Calculated band gap, electron affinity, mean nearest-neighbour distance and ionisation energy of films that contain silicon

Calculations with PBEsol in the unnamed plane-wave code gave the band gap, electron affinity, mean nearest-neighbour distance and ionisation energy of 11 films that contain silicon. These values are collected in the table.

| crystal | crystal structure | film | band gap (eV) | electron affinity (eV) | mean nearest-neighbour distance (Å) | ionisation energy (eV) |
|---|---|---|---|---|---|---|
| CuSiAsS(11-20) | R3m | 7.5 Å | 0.42 | 4.8 | 2.21 | 5.2 |
| WSiO4(110) | I4_1md | 4.3 Å | 0.63 | 5.1 | 1.73 | 5.7 |
| Ag2HgSiTe4(100) | I-42m | 15.7 Å | 0.68 | 4.7 | 2.60 | 5.4 |
| CdSiN2(010) | Pna2_1 | 10.0 Å | 1.50 | 4.2 | 1.84 | 5.7 |
| Zn2SiO4(010) | Pbam | 4.7 Å | 1.77 | 3.4 | 1.82 | 5.2 |
| KAgSiO3(001) | C2/c | 7.5 Å | 2.28 | 2.9 | 1.87 | 5.2 |
| HfSiO4(100) | Pmn2_1 | 8.9 Å | 3.20 | 2.5 | 1.79 | 5.7 |
| Sc2Si2O7(110) | C2/m | 5.1 Å | 3.74 | 3.2 | 1.71 | 7.0 |
| SiO2(0001) | – | 13 Å, O at the surface | 3.77 | 4.6 | 1.60 | 8.4 |
| Cs2SiF6(110) | Fm-3m | 12.5 Å | 6.57 | 1.2 | 2.00 | 7.8 |
| K2SiF6(110) | Fm-3m | 11.4 Å | 6.97 | 1.3 | 1.94 | 8.3 |

The electron affinity ranges from 1.2 eV for Cs2SiF6(110) to 5.1 eV for WSiO4(110). Where the band gap is larger, the electron affinity is mostly smaller. SiO2(0001) is an exception. Its band gap is larger than that of KAgSiO3(001), 3.77 eV against 2.28 eV. Yet its electron affinity is larger, 4.6 eV against 2.9 eV.